The table summarizes the mean nearest-neighbour distance and surface energy computed for 7 films with (10-10) faces, using the PET-MAD-S 1.6+D3(BJ) method as implemented in UPET 0.3.1.

| crystal | crystal structure | film | mean nearest-neighbour distance (Å) | surface energy (J/m²) |
|---|---|---|---|---|
| CaAgP(10-10) | P-62m | 6.0 Å | 2.6549 | 1.376 |
| LiZnSb(10-10) | P6_3mc | 7.7 Å | 2.5891 | 1.193 |
| Ga3As2P(10-10) | P6_3mc | 3.4 Å | 2.3481 | 0.636 |
| GaP(10-10) | wurtzite | 13.3 Å | 2.3156 | 0.940 |
| ZnS(10-10) | wurtzite | 6.6 Å | 2.2452 | 0.640 |
| Ca2PbF6(10-10) | P-3m1 | 6.8 Å | 2.2412 | 0.819 |
| Al2GaInO6(10-10) | P-3m1 | 8.2 Å | 1.8743 | 1.421 |

Among the crystals listed, Al2GaInO6(10-10) exhibits the highest surface energy, at 1.421 J/m², while Ga3As2P(10-10) exhibits the lowest, at 0.636 J/m². No clear relation between surface energy and mean nearest-neighbour distance is apparent in this set.